## Crystals that contain phosphorus: band gap and effective electron mass

Calculated with PBE+D3(BJ) in ABINIT, the band gap and effective electron mass of 7 crystals that contain phosphorus are collected in the table below. The mean atomic mass is not a calculated result but follows from the formula.

| crystal | structure | mean atomic mass (u) | band gap (eV) | electron mass (mₑ) |
|---|---|---|---|---|
| Zn2PI | P3m1 | 72.2 | 0.838 | 0.18 |
| AlGaSbP | Pmm2 | 62.4 | 0.302 | 0.15 |
| Mg2PI | P3m1 | 51.6 | 1.242 | 0.20 |
| BP | wurtzite | 20.9 | 0.951 | 0.35 |
| Al2B2PN3 | P-6m2 | 18.6 | 0.833 | 0.24 |
| AlB3PN3 | Pmm2 | 16.6 | 1.330 | 0.49 |
| B4PN3 | Pmm2 | 14.5 | 1.122 | 0.59 |

Where the effective electron mass is larger, the mean atomic mass is usually lower. With an effective electron mass of 0.18 mₑ, Zn2PI exceeds AlGaSbP (0.15 mₑ) in this respect, yet the mean atomic mass of Zn2PI, 72.2 u, is higher than that of AlGaSbP, 62.4 u. Of all entries, B4PN3 shows the largest effective electron mass and AlGaSbP the smallest, with 0.59 mₑ and 0.15 mₑ respectively.